This section reports the electron affinity, band gap and ionisation energy of 7 films with (110) faces. The values were computed at the r2SCAN level using the unnamed code. Structural relaxation preceded these calculations and was done with PBEsol.

| crystal | crystal structure | film | electron affinity (eV) | band gap (eV) | ionisation energy (eV) |
|---|---|---|---|---|---|
| PtSnTe4(110) | Imma | 11.4 Å | 4.80 | 0.18 | 4.980 |
| AlGaInAs3(110) | C222_1 | 5.5 Å | 4.12 | 0.20 | 4.315 |
| GaCuSe2(110) | I-42d | 13.8 Å | 4.05 | 1.19 | 5.236 |
| GeSe2(110) | Pa-3 | 9.6 Å | 4.01 | 0.67 | 4.683 |
| CdTe(110) | zinc blende | 11.5 Å | 3.69 | 1.80 | 5.484 |
| Ge3Sn(110) | C2/m | 8.0 Å, H-capped | 3.49 | 1.38 | 4.869 |
| Ca3CdO4(110) | P4/mmm | 4.8 Å | 1.87 | 2.34 | 4.210 |

The table shows a tendency for the band gap to decrease as the electron affinity increases. The tendency does not hold for GaCuSe2(110) and GeSe2(110): GaCuSe2(110) has the larger electron affinity, 4.05 eV against 4.01 eV, but a larger band gap, 1.19 eV against 0.67 eV.